Here we turn to 7 crystals that contain zinc. Their formation energy, elastic constant C44 and elastic constant C13, as calculated with LDA in CP2K, are listed in the table that follows.

\begin{tabular}{lrrrr}
\hline
crystal & structure & formation energy (eV/atom) & C44 (GPa) & C13 (GPa) \\
\hline
ZnSiN2 & P3m1 & -0.83 & 79 & 98 \\
Zn2GaAgS4 & I-42m & -0.77 & 42 & 71 \\
Zn2PCl & P-6m2 & -0.35 & 29 & 41 \\
Zn5Te2S3 & R3m & -0.66 & 26 & 41 \\
ZnSnAsP & P3m1 & -0.13 & 23 & 26 \\
Zn2TeSe & P3m1 & -0.52 & 23 & 35 \\
ZnTe & wurtzite & -0.42 & 21 & 30 \\
\hline
\end{tabular}

The formation energy ranges from −0.83 eV/atom for ZnSiN2 up to −0.13 eV/atom for ZnSnAsP. The table suggests that the formation energy generally runs against the elastic constant C13: crystals whose elastic constant C13 is higher mostly have a formation energy that is lower. The tendency does not hold for Zn2PCl and Zn2TeSe. With a higher elastic constant C13 (41 GPa against 35 GPa), Zn2PCl still has a higher formation energy (−0.35 eV/atom against −0.52 eV/atom).